## Table of formation energy and net spin moment per atom for crystals of space group Pm

In the table, 10 crystals of space group Pm are listed together with their formation energy and net spin moment per atom, obtained from PBE calculations performed in SIESTA.

```
crystal      formation energy (eV/atom)  net moment per atom (μB)
VSiC2                             0.078                      0.08
TiInH2O4                         -1.787                      0.12
TiNbV2O8                         -2.630                      0.23
Mg3CdCo2Te6                      -0.251                      0.48
Nb2FeCoS2                        -0.429                      0.55
MnZn2CdO4                        -1.332                      0.61
Fe3Mo3GeSn                        0.154                      0.84
Mn3Co4WP4                        -0.579                      0.86
Mn3ZnSe3S                        -0.517                      1.88
Mn3HgSeS3                        -0.542                      1.88
```

The formation energies range from -2.630 eV/atom for TiNbV2O8 to 0.154 eV/atom for Fe3Mo3GeSn. The net spin moments per atom and formation energies in the table show no consistent connection. Separating the 3 crystals that contain oxygen from the others gives mean formation energies of -1.916 eV/atom and -0.298 eV/atom, respectively.